Point defects in crystals that contain nitrogen: gap between filled and empty levels and maximum atomic spin moment

This page lists the gap between filled and empty levels and maximum atomic spin moment of 11 point defects in crystals that contain nitrogen. I calculated all values with r2SCAN+rVV10 in the unnamed plane-wave code. Before these calculations, the structures had been relaxed with r2SCAN.

\begin{tabular}{lrrrr}
\hline
crystal & crystal structure & defect & gap between filled and empty levels (eV) & max. spin moment of an atom (μB) \\
\hline
InN & wurtzite & 6.25\% Mn & 0.000 & 3.4 \\
Al3BN4 & Cmc2\_1 & Zn-doped, cell of 48 atoms & 0.000 & 0.1 \\
Ag3SeNO3 & R3c & Ge-doped, cell of 32 atoms & 0.089 & 0.5 \\
ScAlN2 & Pna2\_1 & N vacancy (site 1 of 2), cell of 31 atoms & 0.412 & 0.1 \\
CuPN2 & I-42d & Pt-doped, cell of 32 atoms & 0.449 & 0.5 \\
CaCN2 & R-3m & Cu interstitial, cell of 53 atoms & 0.465 & 0.0 \\
Al2Ga3InN6 & Cm & 16.7\% Mn & 0.486 & 3.2 \\
Ga3InN4 & P6\_3mc & N interstitial, cell of 49 atoms & 0.516 & 0.2 \\
AlGaB4N6 & Cm & Sn-doped, cell of 72 atoms & 0.601 & 0.2 \\
SiGe2Sn3N8 & Pm & Sn vacancy (site 1 of 3), cell of 27 atoms & 0.609 & 0.7 \\
Al2GaInN4 & P-42m & In vacancy, cell of 63 atoms & 0.744 & 0.5 \\
\hline
\end{tabular}

Averaged over the 4 crystals that contain gallium, the gap between filled and empty levels is 0.587 eV, against 0.289 eV for the rest. I looked for a link between gap between filled and empty levels and maximum atomic spin moment here and did not find a clear one.